**Results for crystals of space group P4/mmm: Fermi velocities**

Calculations were carried out with FLEUR at the PBE level for 6 crystals of space group P4/mmm. The Fermi velocities obtained are listed below. Prior to these calculations, the structures were relaxed with r2SCAN. Unlike the other quantities, the mean atomic mass follows from the composition alone and was not obtained from the calculations.

\begin{tabular}{lrr}
\hline
crystal & mean atomic mass (u) & mean Fermi velocity (×10⁵ m/s) \\
\hline
LiAsSe2 & 60.0 & 3.486 \\
NaAuCl2 & 72.7 & 3.544 \\
TiAl & 37.4 & 3.724 \\
GaInAs2 & 83.6 & 8.658 \\
GaInSb2 & 107.0 & 9.360 \\
GaInBi2 & 150.6 & 9.810 \\
\hline
\end{tabular}

A tendency is observed for the mean atomic mass to be higher where the Fermi velocity is higher. A departure from this tendency is seen for TiAl and LiAsSe2. Although the Fermi velocity of TiAl (3.724 ×10⁵ m/s) is higher than that of LiAsSe2 (3.486 ×10⁵ m/s), its mean atomic mass is lower, at 37.4 u against 60.0 u. For the 3 entries that contain indium, the Fermi velocity averages 9.276 ×10⁵ m/s. The remaining entries average 3.585 ×10⁵ m/s. Descending one group in the series GaInAs2 8.658 ×10⁵ m/s, GaInSb2 9.360 ×10⁵ m/s, GaInBi2 9.810 ×10⁵ m/s, with all other elements unchanged, leads to a higher Fermi velocity at each step.